### Crystals that contain yttrium compared by volume per atom and band gap

Below are volume per atom and band gap of 13 crystals that contain yttrium. None of the values is measured. They were computed in SIESTA with optB88-vdW. The formula determines the mean atomic mass. No calculation was involved.

| crystal | structure | volume per atom (Å³) | mean atomic mass (u) | band gap (eV) |
|---|---|---|---|---|
| YAlO3 | Pnma | 10.47 | 33 | 5.6 |
| YScIn2N4 | Cm | 13.24 | 52 | 0.9 |
| Y2O3 | P-3m1 | 13.71 | 45 | 4.1 |
| YCu5 | P6/mmm | 14.63 | 68 | 0.0 |
| YAgF4 | R-3m | 14.99 | 45 | 2.4 |
| Y2PN | P4/mmm | 18.99 | 56 | 0.0 |
| Y2Mg3Zn5 | Amm2 | 20.07 | 58 | 0.0 |
| Y2Mg3Ag5 | Amm2 | 22.08 | 79 | 0.0 |
| YZn | CsCl type | 22.42 | 77 | 0.0 |
| YCI | C2/m | 24.71 | 76 | 0.0 |
| YPb3 | Cu3Au type | 29.57 | 178 | 0.0 |
| Y4Bi3Sb | Pm-3m | 30.95 | 138 | 0.0 |
| YTaBr7Cl | P1 | 31.52 | 86 | 1.3 |

At the top of the volume per atom range is YTaBr7Cl, with 31.52 Å³. At the bottom is YAlO3, with 10.47 Å³. Sorting by volume per atom roughly sorts by mean atomic mass too. The crystals with a larger volume per atom mostly show a higher mean atomic mass. The trend fails for Y2PN and YCu5. By volume per atom, Y2PN is ahead: 18.99 Å³ against 14.63 Å³. By mean atomic mass, the result is lower for Y2PN: 56 u against 68 u.